### Silver-doped crystals that contain palladium: change in volume per atom, substitution energy and distance to the site's neighbours

The table below lists change in volume per atom, substitution energy and distance to the site's neighbours for 18 silver-doped crystals that contain palladium, calculated with PET-OMat-S in UPET.

```
crystal,crystal structure,defect,change in volume (%),substitution energy (eV),mean distance to neighbours (Å)
Ni5Pd,C2/m,"Ag-doped, cell of 36 atoms",1.603,0.7,2.63
CuPd,CsCl type,"Ag-doped, cell of 32 atoms",1.429,0.4,2.69
Au2PdSn3,R-3c,"Ag-doped, cell of 24 atoms",1.359,0.9,2.91
Mg4Pd3,R-3,"Ag-doped, cell of 28 atoms",1.057,0.9,3.02
PdPt3Si2,C222,"Ag-doped, cell of 24 atoms",0.993,1.5,2.75
ThAl8Pd4,I4/mmm,"Ag-doped, cell of 26 atoms",0.876,1.7,2.75
Ti2Pd,I4/mmm,"Ag-doped, cell of 27 atoms",0.860,1.4,2.79
NiPd2PtSi2,P-4m2,"Ag-doped, cell of 24 atoms",0.857,1.7,2.71
PdSi,Pnma,"Ag-doped, cell of 32 atoms",0.850,1.9,2.73
NiPdSi2,Pmn2_1,"Ag-doped, cell of 32 atoms",0.835,2.1,2.65
SrZrGa4Pd4,P4mm,"Ag-doped, cell of 30 atoms",0.754,1.1,2.69
Pd2Si,P-62m,"Ag-doped, cell of 27 atoms",0.624,1.5,2.56
ThPd,Pnma,"Ag-doped, cell of 32 atoms",0.599,1.5,3.11
MgAuPd6,P4/mmm,"Ag-doped, cell of 32 atoms",0.489,0.1,2.84
MgPd2Pt5,I4/mmm,"Ag-doped, cell of 32 atoms",0.461,0.3,2.83
Fe6PdPt,P4/mmm,"Ag-doped, cell of 32 atoms",0.309,1.7,2.66
TaPd3,I4/mmm,"Ag-doped, cell of 36 atoms",0.295,1.2,2.82
AuPd,R-3m,"Ag-doped, −0.5% biaxial strain in the (0001) plane, cell of 32 atoms",-0.042,0.0,2.84
```

In this set, distance to the site's neighbours does not follow change in volume per atom in any clear way.

For the defects: neutral charge state, with the pure elements as the reservoir for exchanged atoms.